### Summary of band gap, work function and surface energy in films with (11-20) faces

Below are band gap, work function and surface energy of 16 films with (11-20) faces, all computed with PBE using GPAW 26.7.0.

| crystal | crystal structure | film | band gap (eV) | work function (eV) | surface energy (J/m²) |
|---|---|---|---|---|---|
| Ba2N(11-20) | R-3m | 4.0 Å | 0.00 | 1.74 | 0.17 |
| AlGaBiSb(11-20) | R3m | 6.7 Å | 0.00 | 4.52 | 0.43 |
| PdTe(11-20) | NiAs type | 6.3 Å | 0.00 | 4.63 | 0.44 |
| CoAgAs2(11-20) | P-3m1 | 3.8 Å | 0.00 | 4.62 | 0.51 |
| Li3GaIn(11-20) | R3m | 4.6 Å | 0.00 | 3.47 | 0.60 |
| PtTeS(11-20) | P3m1 | 9.6 Å | 0.00 | 5.03 | 0.77 |
| SiPbC2(11-20) | P3m1 | 8.5 Å | 0.00 | 4.73 | 0.93 |
| Ti2NCl(11-20) | P-6m2 | 6.0 Å | 0.00 | 3.21 | 0.94 |
| Cr2SbAs(11-20) | P-6m2 | 5.7 Å | 0.00 | 4.53 | 1.12 |
| ZrWN2(11-20) | P-6m2 | 3.7 Å | 0.00 | 3.04 | 1.28 |
| NbVN2(11-20) | P3m1 | 9.3 Å | 0.00 | 3.82 | 1.39 |
| Nb3VC2N2(11-20) | P-6m2 | 5.4 Å | 0.00 | 3.42 | 1.55 |
| CuPt(11-20) | R-3m | 5.5 Å | 0.00 | 5.06 | 1.84 |
| ScVC2(11-20) | R-3m | 7.7 Å | 0.00 | 3.82 | 2.54 |
| WMo2(11-20) | P-3m1 | 4.5 Å | 0.00 | 4.44 | 2.83 |
| MoB2(11-20) | R-3m | 7.5 Å | 0.00 | 4.79 | 3.04 |

Here the surface energy and the work function are not clearly related. The surface energy spans from 0.17 J/m² for Ba2N(11-20) to 3.04 J/m² for MoB2(11-20).